**Table of electron affinity and band gap for films with (0001) faces that contain oxygen**

The table lists electron affinity and band gap for 10 films with (0001) faces that contain oxygen, calculated with HSEsol in VASP. All geometries come from a prior relaxation with PBE.

| crystal | crystal structure | film | electron affinity (eV) | band gap (eV) |
|---|---|---|---|---|
| Cu6Ag2SeO3(0001) | – | 12 Å, Se at the surface | 3.89 | 2.140 |
| Cu3AgO2(0001) | – | 12 Å, O at the surface | 4.30 | 2.019 |
| MgSnO3(0001) | – | 10 Å, Mg at the surface | 2.91 | 4.487 |
| MgZnSn2O6(0001) | – | 10 Å, Zn at the surface | 4.09 | 4.074 |
| GeO2(0001) | P3_121 | 11.6 Å | 4.66 | 5.106 |
| Al2O3(0001) | R-3c | 4.4 Å | 1.91 | 4.896 |
| CaMgSn2O6(0001) | – | 10 Å, Ca at the surface | 0.98 | 3.824 |
| MgCdSn2O6(0001) | – | 10 Å, Cd at the surface | 3.33 | 3.564 |
| Cu6Ag2SO3(0001) | – | 12 Å, S at the surface | 4.12 | 2.143 |
| SiO2(0001) | P3_221 | 5.5 Å | 4.59 | 5.015 |

The electron affinity is largest for GeO2(0001) at 4.66 eV and smallest for CaMgSn2O6(0001) at 0.98 eV. In this set, band gap shows no clear dependence on electron affinity. MgZnSn2O6(0001): electron affinity 4.09 eV, band gap 4.074 eV. Cu6Ag2SO3(0001): electron affinity 4.12 eV, band gap 2.143 eV. Close in electron affinity, far apart in band gap.